The unnamed code was used to calculate distance to the site's neighbours, density of states near the Fermi level, change in volume per atom and substitution energy at the r2SCAN+SOC level for 11 arsenic-doped crystals, and the table reports the values obtained.

| crystal | crystal structure | defect | mean distance to neighbours (Å) | DOS within 0.4 eV of the Fermi level (states/eV per atom) | change in volume (%) | substitution energy (eV) |
|---|---|---|---|---|---|---|
| Nb5Si3 | P6_3/mcm | As-doped, cell of 32 atoms | 2.83 | 0.6 | 0.280 | −0.05 |
| TaC | rock salt | As-doped, cell of 54 atoms | 2.19 | 0.3 | 0.117 | 5.14 |
| TaAl3 | I4/mmm | As-doped, cell of 36 atoms | 2.84 | 0.2 | 0.184 | 1.43 |
| HfN | rock salt | As-doped, cell of 54 atoms | 2.47 | 0.3 | 2.516 | 5.22 |
| NbN | WC type | As-doped, cell of 36 atoms | 2.38 | 0.1 | 0.376 | 5.40 |
| Ir | fcc | As-doped, cell of 36 atoms | 2.74 | 0.9 | 0.286 | 1.52 |
| FeSi | CsCl type | As-doped, cell of 32 atoms | 2.39 | 0.6 | 1.577 | 2.53 |
| PaSO | half-Heusler | As-doped, cell of 24 atoms | 2.75 | 1.1 | 2.278 | 2.04 |
| Pd | fcc | As-doped, cell of 27 atoms | 2.75 | 1.5 | 0.082 | −1.18 |
| Nb3Si | Pm-3n | As-doped, cell of 32 atoms | 2.87 | 1.0 | 0.222 | −0.13 |
| Ti6SiGe2 | P-62m | As-doped, cell of 54 atoms | 2.59 | 0.6 | 0.073 | −0.72 |

The largest value of substitution energy is found for As-doped NbN, the smallest for As-doped Pd. The two values are 5.40 eV and −1.18 eV. Distance to the site's neighbours and substitution energy tend to move in opposite directions in this table. As-doped TaAl3 and As-doped Ti6SiGe2 deviate from this tendency. As-doped TaAl3 has the larger distance to the site's neighbours of the two (2.84 Å against 2.59 Å), yet its substitution energy is higher than that of As-doped Ti6SiGe2 (1.43 eV against −0.72 eV). Another exception occurs for As-doped Nb3Si relative to As-doped Pd. Distance to the site's neighbours: 2.87 Å for As-doped Nb3Si, 2.75 Å for As-doped Pd, so the distance to the site's neighbours of As-doped Nb3Si is larger. Substitution energy: −0.13 eV for As-doped Nb3Si, −1.18 eV for As-doped Pd, so the substitution energy of As-doped Nb3Si is higher. Of the crystals in the table, 4 contain silicon. Their mean substitution energy is 0.41 eV, compared with 2.80 eV for the others. The distance to the site's neighbours is almost equal for As-doped NbN (2.38 Å) and As-doped FeSi (2.39 Å). The substitution energy, however, differs clearly: 5.40 eV against 2.53 eV.